Here are 11 crystals that contain phosphorus together with their density and volume per atom. These values are calculated, not measured: the method is MACE-MPA-0, and the program is MACE 0.3.16. One column is different: the mean atomic mass is simply taken from the formula of each crystal.

```
crystal       structure  density (g/cm³)  mean atomic mass (u)  volume per atom (Å³)
YGaP2              P3m1              3.5                 55.14                  25.9
AlGaIn2P4            Pm              3.9                 56.28                  23.7
AlGa2SbP2          P3m1              4.1                 58.36                  23.7
Al4GaAs3P2         Imm2              3.5                 46.44                  22.3
SrZn2P2           P-3m1              4.4                 56.07                  21.0
Mg3P2             P-3m1              2.3                 26.97                  19.6
AlGa2InP2N2          Pm              4.6                 46.40                  16.7
Mg3SiGe2P3N3       P31m              3.2                 31.77                  16.2
RuP2               Pnnm              6.1                 54.34                  14.7
Sc2P3H3O9        P6_3/m              2.3                 19.40                  14.2
BaCo2P2O8           R-3              4.4                 34.24                  12.8
```

Of all the crystals listed, YGaP2 has the largest volume per atom, 25.9 Å³, while BaCo2P2O8 has the smallest, 12.8 Å³. Now compare volume per atom with mean atomic mass. On the whole, the crystals with a larger volume per atom are also the ones whose mean atomic mass is higher. An exception appears with Mg3P2 and RuP2. Although Mg3P2 has the larger volume per atom (19.6 Å³ against 14.7 Å³), its mean atomic mass of 26.97 u is lower than the 54.34 u of RuP2.